The table lists the density of states near the Fermi level and net spin moment per atom of 12 films with (0001) faces, which I calculated with PBEsol in FLEUR MaX-R8.1.

```
crystal	crystal structure	film	DOS within 0.2 eV of the Fermi level (states/eV per atom)	net moment per atom (μB)
Pr(0001)	–	8 Å, Pr at the surface	5.96	2.08
Mn3Sn(0001)	P6_3/mmc	4.2 Å	1.40	2.03
Fe3Sn(0001)	P6_3/mmc	4.3 Å	1.11	1.82
EuMg2Bi2(0001)	P-3m1	15.3 Å	0.78	1.40
Co2Pd(0001)	–	12 Å, Pd at the surface	0.88	1.18
CoNi2(0001)	–	12 Å, Co at the surface	1.45	0.99
CoIr(0001)	–	8 Å, Ir at the surface	1.11	0.92
Ni(0001)	–	12 Å, Ni at the surface	1.99	0.64
PrSc2(0001)	–	8 Å, Sc at the surface	3.11	0.58
Ce2O3(0001)	–	12 Å, O at the surface	1.88	0.40
Ni2Au(0001)	–	12 Å, Au at the surface	1.43	0.39
TiOF(0001)	R-3m	17.3 Å	0.72	0.33
```

The net spin moment per atom ranges from 0.33 μB for TiOF(0001) to 2.08 μB for Pr(0001). Knowing the density of states near the Fermi level of a crystal here says little about its net spin moment per atom.